**Calculated lattice parameter c and volume per atom for crystals of space group R-3m that contain carbon**

Using SIESTA and PW91, I worked out the lattice parameter c and volume per atom of 9 crystals of space group R-3m that contain carbon. The results are gathered in the table.

| crystal | c (Å) | volume per atom (Å³) |
|---|---|---|
| ZrHfC2 | 16.2282 | 12.86 |
| Zr2CN | 16.1683 | 12.67 |
| HfTaC2 | 15.8439 | 11.87 |
| HfTiC2 | 15.5764 | 11.48 |
| HfAlC2 | 15.0969 | 11.43 |
| ZrAlC2 | 15.0632 | 11.66 |
| NbAlC2 | 15.0343 | 10.65 |
| VAlC2 | 14.7636 | 9.37 |
| TiAlC2 | 14.7060 | 10.11 |

If I sort the table by lattice parameter c, ZrHfC2 comes out on top at 16.2282 Å and TiAlC2 at the bottom at 14.7060 Å. Crystals with a larger volume per atom mostly turn out to have a larger lattice parameter c as well. ZrAlC2 and HfTiC2 break the pattern. With 11.66 Å³, ZrAlC2 has the larger volume per atom (against 11.48 Å³ for HfTiC2), while its lattice parameter c of 15.0632 Å is smaller than the 15.5764 Å of HfTiC2. Averaging the lattice parameter c gives 14.9328 Å for the 5 crystals that contain aluminium and 15.9542 Å for all the others.